The values in the following table, the mean nearest-neighbour distance and minimum optical phonon frequency of 15 crystals of space group P6_3/mmc, were obtained from r2SCAN calculations in the unnamed plane-wave code.

\begin{tabular}{lrr}
\hline
crystal & mean nearest-neighbour distance (Å) & min. optical phonon at Γ (cm⁻¹) \\
\hline
Ti3Al & 2.82 & 155.96 \\
YAlO3 & 1.93 & 115.89 \\
ZrAs & 2.71 & 93.05 \\
SrCuSb & 2.88 & 65.66 \\
NaTaO2 & 2.19 & 60.19 \\
LiTaO2 & 2.11 & 54.54 \\
KTaO2 & 2.27 & 54.27 \\
Ta4SiC3 & 2.26 & 53.65 \\
Hf2SnC & 2.47 & 53.45 \\
LiSiPb & 2.90 & 48.37 \\
Na3Bi & 3.17 & 35.82 \\
LiAgGe & 2.69 & 30.99 \\
LiLaO2 & 1.95 & 21.30 \\
Pt2Si3 & 2.46 & -26.05 \\
La2Sn & 3.34 & -54.96 \\
\hline
\end{tabular}

Knowing the mean nearest-neighbour distance of one of these crystals tells us little about its minimum optical phonon frequency.

Looking at the phonon table, we read any negative frequency as an imaginary one, since that is how imaginary frequencies are recorded here, and conclude that the structure is not stable in this form.